Below are 10 crystals of two elements with their density of states near the Fermi level, density, Fermi velocity and mean nearest-neighbour distance. All values were calculated with PBE+U using the unnamed plane-wave code.

```
crystal             DOS within 0.2 eV of the Fermi level (states/eV per atom)  density (g/cm³)  mean Fermi velocity (×10⁵ m/s)  mean nearest-neighbour distance (Å)
Mg3Al (Cu3Au type)                                                        0.4            1.968                           10.25                                 3.10
Mg3Cd (Cu3Au type)                                                        0.4            3.476                           10.63                                 3.15
NdS (rock salt)                                                           0.6            6.177                            6.87                                 2.87
NdSe (rock salt)                                                          0.7            6.943                            5.77                                 2.99
FeO (rock salt)                                                           0.7            5.826                            2.99                                 2.17
TmMg3 (Cu3Au type)                                                        0.7            3.742                            6.48                                 3.36
LuMg3 (Cu3Au type)                                                        0.8            4.199                            5.42                                 3.26
Mg3Sc (Cu3Au type)                                                        0.9            2.123                            4.33                                 3.19
ScCd (CsCl type)                                                          1.1            5.877                            3.32                                 3.07
CoO (rock salt)                                                           2.3            6.387                            1.07                                 2.14
```

Density and mean nearest-neighbour distance tend to move in opposite directions in this table. The tendency fails for TmMg3 and Mg3Al. Although TmMg3 has the higher density (3.742 g/cm³ against 1.968 g/cm³), its mean nearest-neighbour distance is larger (3.36 Å against 3.10 Å). Likewise, NdSe and FeO do not follow the trend. Of the two, NdSe has the higher density (6.943 g/cm³ against 5.826 g/cm³), while its mean nearest-neighbour distance, 2.99 Å, is larger than the 2.17 Å of FeO. Averaged over the 5 crystals that contain magnesium, the density is 3.102 g/cm³. For the remaining crystals it is 6.242 g/cm³.